### Band gaps of crystals that contain selenium

This table lists the band gaps of 8 crystals that contain selenium, calculated with DD-r2SCANH in VASP. Structural relaxation was carried out separately, with r2SCAN, before the properties were computed. Mean atomic masses are included for reference. They follow from the formula of each crystal.

```
crystal,structure,mean atomic mass (u),band gap (eV)
SnSe2,C222_1,92,2.10
AlAuSeS,I2_12_12_1,84,2.10
Ba2CdSe2F2,P-4m2,83,3.74
AlAgSeS,I2_12_12_1,61,3.19
Mg2AlCuSe4,I-42m,57,3.09
Se2C,C222_1,57,1.50
AlCuSeS,I2_12_12_1,50,2.92
SeO3,R-3c,32,2.14
```

Within the present data, the mean atomic mass gives little indication of the band gap. The band gap shows no steady trend down the group in the series AlCuSeS 2.92 eV, AlAgSeS 3.19 eV, AlAuSeS 2.10 eV.